Mean nearest-neighbour distance and surface energy of films with (001) faces that contain copper: calculated values

Below are calculated values of mean nearest-neighbour distance and surface energy for 13 films with (001) faces that contain copper. All calculations used EAM in LAMMPS 22 Jul 2025.

```
crystal        crystal structure    film  mean nearest-neighbour distance (Å)  surface energy (J/m²)
Ti3Al2Cu(001)               P2/m   6.8 Å                               2.7578                    1.1
Al2Cu(001)                  Immm  16.6 Å                               2.6105                    1.1
CuAg(001)                   C2/m   8.6 Å                               2.6213                    1.2
CoCu2(001)                I4/mmm   5.5 Å                               2.5194                    1.5
Cu3Au2(001)                 C2/m  16.7 Å                               2.5680                    1.5
Al2Cu3(001)                 C2/m  12.9 Å                               2.5118                    1.6
TiCu2(001)                  Cmcm   6.5 Å                               2.5643                    1.6
Ti2AlCu(001)              P2_1/m  15.0 Å                               2.6566                    1.6
Co2Cu(001)                  P2/m  12.3 Å                               2.4891                    1.7
TiCu(001)                 P4/nmm   5.8 Å                               2.5920                    1.8
Co2NiCu2(001)               Immm   6.2 Å                               2.4805                    2.3
Co2Cu3(001)                 Immm  18.9 Å                               2.5017                    2.3
Ni2Cu5(001)                 C2/m  14.9 Å                               2.5175                    2.5
```

Mean surface energy: 1.4 J/m² for the 4 crystals that contain aluminium, 1.8 J/m² for the rest. Most crystals with a higher surface energy show a smaller mean nearest-neighbour distance. TiCu(001) departs from the tendency relative to CoCu2(001): a higher surface energy (1.8 J/m² against 1.5 J/m²) with a larger mean nearest-neighbour distance (2.5920 Å against 2.5194 Å).